**Tabulated distance to the site's neighbours and change in volume per atom of point defects in crystals that contain aluminium**

This memo reports the distance to the site's neighbours and change in volume per atom of 9 point defects in crystals that contain aluminium. All values were calculated with PBE using GPAW.

```
crystal      crystal structure                                                               defect  mean distance to neighbours (Å)  change in volume (%)
BaSrAl8                   C2/m                                           Zn-doped, cell of 30 atoms                           2.6494                 -0.46
Nb4AlC3               P6_3/mmc                                                             16.7% Zn                           3.0186                 -0.08
Al2Ga2BiAs3                 Pm                                            S-doped, cell of 32 atoms                           2.5672                  0.41
AlP                      I-4m2  Ge-doped, −0.8% biaxial strain in the (001) plane, cell of 54 atoms                           2.4564                  0.67
TaAlRu2                 P4/mmm                                                             12.5% Ge                           2.6446                 -0.02
AlCuS2                   I-42d                                           Ga-doped, cell of 32 atoms                           2.3297                  0.36
AlGa3Sb4                 P-43m                                                             6.25% Ge                           2.5008                 -1.47
AlGa3InAs5                 R3m                                           Sn-doped, cell of 30 atoms                           2.6858                  2.61
AlAs               zinc blende                                                              3.7% Zn                           2.4765                 -0.03
```

Within this set of crystals, the change in volume per atom shows no evident dependence on the distance to the site's neighbours. The distance to the site's neighbours ranges from 2.3297 Å for Ga-doped AlCuS2 to 3.0186 Å for Nb4AlC3 with 16.7% Zn.